# Table of crystals of space group P3m1 that contain carbon with their computed density of states near the Fermi level and lattice parameter a

What you see in the table are the density of states near the Fermi level and lattice parameter a of 8 crystals of space group P3m1 that contain carbon, calculated with r2SCAN using VASP.

\begin{tabular}{lrr}
\hline
crystal & DOS within 0.2 eV of the Fermi level (states/eV per atom) & a (Å) \\
\hline
HfTaMoC3 & 0.388 & 3.1795 \\
WSi3C4 & 0.261 & 3.0921 \\
NbSi3C4 & 0.297 & 3.1389 \\
Zr2HfCN2 & 0.275 & 3.2578 \\
SiGe3C2 & 0.178 & 3.6462 \\
ZrWC & 0.319 & 3.1385 \\
CdGeCO & 0.600 & 3.5407 \\
Si5C3 & 0.169 & 3.1883 \\
\hline
\end{tabular}

The density of states near the Fermi level spans from 0.169 states/eV per atom for Si5C3 up to 0.600 states/eV per atom for CdGeCO. Knowing the density of states near the Fermi level of a crystal here doesn't let you guess its lattice parameter a. There is no clear pattern between them. Group the crystals into those that contain silicon, 4 of them, and the others. The mean density of states near the Fermi level is 0.226 states/eV per atom for the first group and 0.396 states/eV per atom for the second.